Crystals that contain aluminium and their minimum direct gap, density and mean nearest-neighbour distance

In this section I turn to 10 crystals that contain aluminium. Their minimum direct gap, density and mean nearest-neighbour distance, as listed below, come from calculations with r2SCAN+D4 that I carried out in the unnamed code.

```
crystal,structure,minimum direct gap (eV),density (g/cm³),mean nearest-neighbour distance (Å)
LaAlO3,R-3c,4.4,6.561,2.02
Mg2AlInO5,P6_3/mmc,3.4,4.439,1.94
GaAlP2,R3m,2.3,3.260,2.36
GaAlP2,P3m1,2.1,3.258,2.36
Al3InAs4,P-43m,1.9,4.303,2.48
AlGa3As2P2,R3m,1.6,4.369,2.38
GaAlAs2,R3m,1.4,4.534,2.45
AlBAs2,R3m,0.9,4.298,2.18
GaAlSb2,R3m,0.7,4.900,2.65
Al4BiSbAs2,R3m,0.4,4.629,2.52
```

I find that minimum direct gap and mean nearest-neighbour distance tend to move in opposite directions: where the minimum direct gap is larger, the mean nearest-neighbour distance is usually smaller. A counterexample: Al3InAs4 (minimum direct gap 1.9 eV, mean nearest-neighbour distance 2.48 Å) and AlBAs2 (minimum direct gap 0.9 eV, mean nearest-neighbour distance 2.18 Å). The minimum direct gap of Al3InAs4 is larger, yet its mean nearest-neighbour distance is larger. The largest minimum direct gap in the table belongs to LaAlO3 and the smallest to Al4BiSbAs2.